The maximum atomic spin moments of 10 crystals that contain potassium were computed at the PBEsol level with GPAW 26.7.0. The table below gives the results. Unlike the other columns, the mean atomic mass came from the formula rather than from the calculations.

```
crystal      structure  mean atomic mass (u)  max. spin moment of an atom (μB)
KVTe2              R3m                 86.31                             1.958
K2MnCdCu2S4      P-4m2                 50.09                             3.959
KTiPBr             R3m                 49.46                             0.670
K2IrF6           P-3m1                 42.71                             0.684
KZr2TiO6          Amm2                 36.54                             0.762
KFeO2            Fd-3m                 31.74                             2.355
KCrO2             C2/m                 30.77                             2.597
KNaNiF4           I4mm                 28.11                             1.706
K2CoF6           Fm-3m                 27.90                             0.802
KCr3O8            C2/m                 26.92                             2.308
```

Of all entries, K2MnCdCu2S4 gave the largest maximum atomic spin moment (3.959 μB) and KTiPBr the smallest (0.670 μB). The maximum atomic spin moment and the mean atomic mass showed no evident connection across these crystals. For the 3 entries that contain fluorine, the mean maximum atomic spin moment came to 1.064 μB. For the others it came to 2.087 μB.